## Formation energy, mean nearest-neighbour distance and density of crystals that contain tantalum

For 14 crystals that contain tantalum, the formation energy, mean nearest-neighbour distance and density were obtained from PET-OMat-S calculations in UPET 0.3.1 and are collected in the following table. The values of the mean atomic mass follow from the formula of each crystal and are not computed quantities. These calculations do not reveal whether each of the crystals can be produced. Several of them have so far been described only on paper.

\begin{tabular}{lrrrrr}
\hline
crystal & structure & mean atomic mass (u) & formation energy (eV/atom) & mean nearest-neighbour distance (Å) & density (g/cm³) \\
\hline
TaNbCr2C2 & P3m1 & 66.98 & -0.2463 & 2.0547 & 9.273 \\
TaMo5N6 & P-6m2 & 62.06 & -0.5226 & 2.1890 & 9.998 \\
Ta3Au & Pm-3n & 184.95 & -0.0580 & 2.6944 & 17.131 \\
TaNbCo2Ru2 & Imm2 & 98.98 & -0.1209 & 2.5897 & 11.606 \\
TaMo3 & Fm-3m & 117.20 & -0.1111 & 2.7665 & 11.940 \\
Ta3CN2 & P-6m2 & 97.15 & -0.9478 & 2.2341 & 14.492 \\
Ta3Ni4 & R-3 & 111.09 & -0.2072 & 2.4821 & 13.209 \\
TaNbSe8 & P422 & 90.56 & -0.5269 & 2.6138 & 6.579 \\
Ta2Si3Ge & F222 & 86.46 & 0.2164 & 2.5530 & 8.697 \\
TaNbW2 & P4mm & 160.38 & -0.0490 & 2.7890 & 15.559 \\
TiTaNbAl9 & Fmm2 & 47.05 & -0.3812 & 2.7054 & 4.896 \\
Zr3Ta3Pb4 & Amm2 & 164.53 & 0.3176 & 2.9136 & 12.131 \\
TaNbRhRu5 & Pmm2 & 110.26 & -0.2117 & 2.7477 & 12.370 \\
Ta3CN2 & Imm2 & 97.15 & -0.9030 & 2.1026 & 13.742 \\
\hline
\end{tabular}

The density ranges from 4.896 g/cm³ for TiTaNbAl9 to 17.131 g/cm³ for Ta3Au. Crystals with a higher density tend to have a higher mean atomic mass as well. An exception is found for Ta3CN2 (P-6m2) and TaMo3. The density of Ta3CN2 (P-6m2) is higher (14.492 g/cm³ against 11.940 g/cm³), yet its mean atomic mass is lower (97.15 u against 117.20 u). Despite its heavier atoms, TaMo3 is less dense than Ta3CN2 (P-6m2) because its atoms take up more room, with a volume per atom of 16.3 Å³ against 11.1 Å³. As the density is the mean atomic mass divided by the volume per atom, this fully accounts for the result.